Below are the maximum zone-centre phonon frequency without LO shift, Young's modulus, elastic constant C12 and band gap of 11 crystals that contain scandium. They were calculated with PBEsol. The program was VASP. A calculated result does not prove that a crystal can be made. Some of these crystals exist only on paper.

```
crystal             max. phonon at Γ, no LO shift (cm⁻¹)  Young's modulus (GPa)  C12 (GPa)  band gap (eV)
LuScInN3 (I4mm)                                    574.0                    309       79.6          0.351
Sc2AlGaO6 (P-6m2)                                  742.4                    246      151.3          3.165
ScAlO3 (P3m1)                                      789.8                    134      121.5          3.510
ScAl2Ga3N6 (P-4m2)                                 772.0                    206       56.3          2.355
Sc2GaN3 (I4/mmm)                                   647.4                    353       69.5          0.321
ScGaB2N4 (P-42m)                                   870.8                    221      188.2          2.225
ScPt3 (Cu3Au type)                                 235.4                    282      175.8          0.000
ScAuS2 (R-3m)                                      418.5                     48       35.1          0.900
ScIrSi3 (I4mm)                                     460.7                    114      101.8          0.000
LaSc2BiO6 (R3)                                     664.1                    165      128.5          2.967
Sc2CdO4 (spinel)                                   625.1                    152      128.3          2.785
```

The highest elastic constant C12 belongs to ScGaB2N4. The lowest elastic constant C12 belongs to ScAuS2. No clear link between the maximum zone-centre phonon frequency without LO shift and the elastic constant C12 appears in this table.